I've put the surface energy and mean nearest-neighbour distance of 10 films that contain nitrogen into the table below. The figures come from MACE-MPA-0 calculations run in MACE.

```json
[
  {"crystal": "AlGaAsN(11-20)", "crystal structure": "P3m1", "film": "3.5 Å", "surface energy (J/m²)": 0.363, "mean nearest-neighbour distance (Å)": 1.983},
  {"crystal": "Ga3In2As3N2(100)", "crystal structure": "Imm2", "film": "7.8 Å", "surface energy (J/m²)": 0.441, "mean nearest-neighbour distance (Å)": 2.252},
  {"crystal": "Al2AsN(010)", "crystal structure": "Cm", "film": "8.9 Å", "surface energy (J/m²)": 0.529, "mean nearest-neighbour distance (Å)": 2.031},
  {"crystal": "ZrMoN2(11-20)", "crystal structure": "P-6m2", "film": "9.0 Å", "surface energy (J/m²)": 1.206, "mean nearest-neighbour distance (Å)": 2.129},
  {"crystal": "InAlN2(11-20)", "crystal structure": "R-3m", "film": "6.1 Å", "surface energy (J/m²)": 1.270, "mean nearest-neighbour distance (Å)": 1.969},
  {"crystal": "HfTiN2(010)", "crystal structure": "Pmmn", "film": "4.4 Å", "surface energy (J/m²)": 1.371, "mean nearest-neighbour distance (Å)": 2.134},
  {"crystal": "Hf2CN(010)", "crystal structure": "Pmmn", "film": "4.6 Å", "surface energy (J/m²)": 1.815, "mean nearest-neighbour distance (Å)": 2.153},
  {"crystal": "Al2GaN3(100)", "crystal structure": "Cmc2_1", "film": "9.4 Å", "surface energy (J/m²)": 2.074, "mean nearest-neighbour distance (Å)": 1.869},
  {"crystal": "Sc3Al2N5(100)", "crystal structure": "C2/m", "film": "17.6 Å", "surface energy (J/m²)": 2.432, "mean nearest-neighbour distance (Å)": 2.061},
  {"crystal": "HfNbCN(11-20)", "crystal structure": "R3m", "film": "6.3 Å", "surface energy (J/m²)": 2.549, "mean nearest-neighbour distance (Å)": 2.103}
]
```

The surface energy does not follow the mean nearest-neighbour distance in any clear way in this set. Compare AlGaAsN(11-20) and InAlN2(11-20): nearly equal in mean nearest-neighbour distance (1.983 Å, 1.969 Å), yet clearly apart in surface energy (0.363 J/m², 1.270 J/m²).